# A table of lattice parameter a, density and Fermi velocity for crystals with the rock-salt structure

The table below lists the lattice parameter a, density and Fermi velocity of 20 crystals with the rock-salt structure, calculated with PBE in CP2K.

| crystal | a (Å) | density (g/cm³) | mean Fermi velocity (×10⁵ m/s) |
|---|---|---|---|
| CrN | 4.18 | 6.009 | 2.2 |
| CoO | 4.26 | 6.437 | 0.9 |
| CuO | 4.26 | 6.821 | 4.5 |
| MoN | 4.35 | 8.888 | 5.9 |
| BAs | 4.63 | 5.751 | 12.4 |
| CoSi | 4.66 | 5.715 | 4.1 |
| CuS | 4.90 | 5.406 | 7.5 |
| MoP | 4.95 | 6.940 | 3.7 |
| PtSi | 5.05 | 11.495 | 9.2 |
| AlP | 5.08 | 2.945 | 6.6 |
| CuSe | 5.15 | 6.918 | 8.2 |
| TaAs | 5.26 | 11.647 | 6.3 |
| NbAs | 5.29 | 7.521 | 5.4 |
| GaAs | 5.41 | 6.081 | 9.4 |
| SnP | 5.63 | 5.576 | 13.6 |
| AlSb | 5.77 | 5.132 | 8.8 |
| SbSe | 6.03 | 6.093 | 10.9 |
| LuTe | 6.06 | 9.040 | 7.9 |
| LaSe | 6.12 | 6.312 | 8.0 |
| SnSb | 6.23 | 6.620 | 13.0 |

- Crystals with a higher Fermi velocity mostly have a larger lattice parameter a as well.
- Not every pair follows this. For BAs and NbAs the Fermi velocity is 12.4 ×10⁵ m/s and 5.4 ×10⁵ m/s, and the lattice parameter a is 4.63 Å and 5.29 Å, so BAs has the higher Fermi velocity but the smaller lattice parameter a.
- The same happens with MoN and MoP: the Fermi velocity of MoN is higher (5.9 ×10⁵ m/s against 3.7 ×10⁵ m/s), but its lattice parameter a of 4.35 Å is smaller than the 4.95 Å of MoP.
- The largest lattice parameter a in the table belongs to SnSb (6.23 Å), the smallest to CrN (4.18 Å).
- A series in which one element moves down its group shows the lattice parameter a increasing at every step: CuO 4.26 Å, CuS 4.90 Å, CuSe 5.15 Å.
- Take the 3 crystals that contain antimony. Their mean lattice parameter a is 6.01 Å, against 5.01 Å for the others.